Bulk modulus, elastic constant C11 and formation energy, computed for crystals that contain copper

So what's in the table: 10 crystals that contain copper, with bulk modulus, elastic constant C11 and formation energy for each, worked out using r2SCAN in the unnamed code.

| crystal | structure | bulk modulus (GPa) | C11 (GPa) | formation energy (eV/atom) |
|---|---|---|---|---|
| AlCuIr | P3m1 | 193.67 | 334.6 | -0.2418 |
| Al4Co2CuRu | I4/mmm | 186.93 | 334.2 | -0.5309 |
| Al2InCuO4 | P-6m2 | 176.23 | 329.4 | -2.3385 |
| Al2CuRh | P4/mmm | 169.46 | 238.3 | -0.6995 |
| CuO | P4_2/mmc | 166.07 | 228.2 | -0.7115 |
| ScInCu2O4 | P-3m1 | 145.19 | 206.0 | -1.9622 |
| Sc2InCuO4 | P-6m2 | 138.35 | 227.9 | -2.6555 |
| Al3NiCu | P3m1 | 132.41 | 248.0 | -0.4601 |
| AlCu2Ag | P-3m1 | 125.28 | 177.2 | -0.0064 |
| CuSe | zinc blende | 77.78 | 85.7 | -0.1873 |

There's a general trend here: the higher the elastic constant C11, the higher the bulk modulus, more or less. One exception is Al3NiCu against CuO: Al3NiCu has the higher elastic constant C11 (248.0 GPa versus 228.2 GPa), but its bulk modulus is lower, 132.41 GPa versus 166.07 GPa. Take the 6 crystals that contain aluminium: mean bulk modulus 164.00 GPa. The others: mean bulk modulus 131.85 GPa.